**Computed effective electron mass and minimum direct gap for sheets that contain iodine**

I calculated the effective electron mass and minimum direct gap of 12 sheets that contain iodine with PBE+D3(BJ) in VASP 6.6.1, and the table below lists the results.

\begin{tabular}{lrrr}
\hline
crystal & form & electron mass (mₑ) & minimum direct gap (eV) \\
\hline
Zn2PI & 2 layers & 0.2 & 1.0 \\
CuI & 2 layers & 0.3 & 1.9 \\
PbIBr & single layer & 0.3 & 3.1 \\
SbAsI6 & single layer & 0.4 & 2.1 \\
MgHgI4 & 2 layers & 0.4 & 1.8 \\
Ga2Te2ICl & single layer & 0.4 & 1.8 \\
ZrPI & single layer & 0.6 & 1.9 \\
SrIBr & single layer & 0.7 & 4.5 \\
LiIO4 & 4 layers & 0.7 & 1.8 \\
BaIBr & single layer & 0.9 & 4.6 \\
LiAuI4 & 2 layers & 1.5 & 0.8 \\
InTeI & single layer & 1.6 & 1.5 \\
\hline
\end{tabular}

InTeI has the largest effective electron mass in the table (1.6 mₑ), and Zn2PI has the smallest effective electron mass (0.2 mₑ). In these crystals the minimum direct gap and the effective electron mass look unrelated.